**Band gaps of crystals that contain oxygen**

We ran r2SCAN in GPAW 26.7.0 on 11 crystals that contain oxygen. What came out is the band gaps you see in the table. Don't count the mean atomic mass as a result. It comes from the formula alone.

```
crystal,structure,band gap (eV),mean atomic mass (u)
HfTiW2O8,Cmmm,0.0,60.2
IrO2,rutile,0.0,74.7
SrZrTi2O6,P4/mmm,0.0,37.1
TiRu3O8,Immm,0.0,39.9
Ti3VO8,C222,0.3,26.9
TaBi2SbO8,Pmmm,1.3,70.7
SnO2,Pbca,2.0,50.2
Hf2TiO6,Immm,2.1,55.6
ZrSnPb2O6,Pm,3.0,72.0
Ge4PbO9,C2,4.3,45.8
Ba2LaPO6,Fm-3m,4.7,54.1
```

There are 5 crystals here that contain titanium. On average their band gap is 0.5 eV, against 2.5 eV for the remaining ones. The band gap doesn't tell you much about the mean atomic mass here. They aren't related in any clear way.